**Table of volume per atom and density for crystals of space group Cmmm that contain sulfur**

For 11 crystals of space group Cmmm that contain sulfur, the volume per atom and density were calculated with PBE using VASP 6.6.1, and the results are given in the following table. The mean atomic mass did not come from the calculations. It was obtained directly from the formula of each crystal.

```
crystal  mean atomic mass (u)  volume per atom (Å³)  density (g/cm³)
PtS2                     86.4                  19.0            7.563
Ge2Sb2S                  84.2                  24.5            5.714
ZrWS3                    74.2                  24.4            5.051
MoS2                     53.4                  19.0            4.661
In4TeS                  103.2                  40.5            4.234
SnTeS4                   62.4                  25.5            4.062
ScS                      38.5                  18.9            3.390
Zn3S4                    46.3                  22.7            3.387
HfS5                     56.5                  34.8            2.695
CaS2                     34.7                  22.8            2.535
Be3S5                    23.4                  20.4            1.910
```

The highest density in the table was that of PtS2 (7.563 g/cm³), and the lowest was that of Be3S5 (1.910 g/cm³). Crystals with a higher mean atomic mass tended to have a higher density as well.

This tendency did not hold for In4TeS and Ge2Sb2S. Although In4TeS had the higher mean atomic mass (103.2 u against 84.2 u), its density of 4.234 g/cm³ was lower than the 5.714 g/cm³ of Ge2Sb2S. Despite its heavier atoms, In4TeS had a lower density than Ge2Sb2S. This followed entirely from the space they occupied: the volume per atom was 40.5 Å³ for In4TeS and 24.5 Å³ for Ge2Sb2S.